We calculate longitudinal speed of sound, density and volume per atom for 9 crystals that contain bismuth with r2SCAN+rVV10, using the unnamed code, and list them below.

```
crystal             longitudinal speed of sound (km/s)  density (g/cm³)  volume per atom (Å³)
AlInBiAs (R3m)                                     3.8             5.92                 29.86
Bi5Sb3 (R3m)                                       2.7             8.64                 33.89
Al3In3Bi3AsP2 (Cm)                                 4.0             5.70                 28.88
Al3In3Bi3As2P (Cm)                                 3.9             5.81                 29.37
AlInBiP (R3m)                                      4.1             5.58                 28.41
SrBi2O6 (P-31m)                                    4.4             7.03                 15.78
In2Ag3BiO6 (C2/m)                                  4.5             7.59                 15.64
Ca4Bi2O (I4/mmm)                                   4.3             5.40                 26.09
SrBiSbO6 (P312)                                    5.0             6.30                 15.06
```

The order by volume per atom is the order by longitudinal speed of sound turned around, without exception.